**Band gaps of crystals of space group P6_3/mmc**

The table lists the band gaps of 7 crystals of space group P6_3/mmc, calculated with PBE in Elk 10.4.9. The calculations used structures that had previously been relaxed with PBEsol. Unlike the other columns, the mean atomic mass was not calculated but taken from the formula. Band gaps calculated with PBE are usually smaller than measured ones.

| crystal | band gap (eV) | mean atomic mass (u) |
|---|---|---|
| InNi2 | 0.0 | 77.4 |
| Li3Sb | 0.5 | 35.6 |
| Zr2CS | 0.0 | 56.6 |
| Li3Bi | 0.4 | 57.4 |
| Li3N | 1.3 | 8.7 |
| Li3P | 0.7 | 12.9 |
| Li3As | 0.6 | 23.9 |

On the whole, the mean atomic mass and the band gap move in opposite directions, with a higher mean atomic mass mostly matching a smaller band gap. Li3Bi and Zr2CS run against this tendency. Li3Bi has the higher mean atomic mass of the two (57.4 u against 56.6 u), yet its band gap is larger (0.4 eV against 0.0 eV). Along Li3N 1.3 eV, Li3P 0.7 eV, Li3As 0.6 eV, Li3Sb 0.5 eV, Li3Bi 0.4 eV, where only one element changes down a group, each step lowers the band gap.